For 9 crystals of space group P4/mmm that contain iridium, the elastic constant C44, elastic constant C12 and minimum optical phonon frequency were computed at the PET-OMat-S level with UPET. The values are given in the table.

```
crystal      C44 (GPa)  C12 (GPa)  min. optical phonon at Γ (cm⁻¹)
Al6CoPtIr4         108      122.6                               45
Fe2Ni2Ir5Si        142       82.9                               51
K2IrMoO6            82      108.7                               54
Al4GaIr5           113      178.6                               56
Al4CuIr5           124      159.5                               61
LaGa5Ir             57       23.8                               70
Al4PdIr             47       31.3                               74
TaVIr2             135      139.9                               85
Al4CoNiIr2         123      199.5                              106
```

Within this set of crystals, the elastic constant C12 showed no clear dependence on the minimum optical phonon frequency. Of the crystals listed, Al4CoNiIr2 had the highest minimum optical phonon frequency (106 cm⁻¹) and Al6CoPtIr4 the lowest (45 cm⁻¹).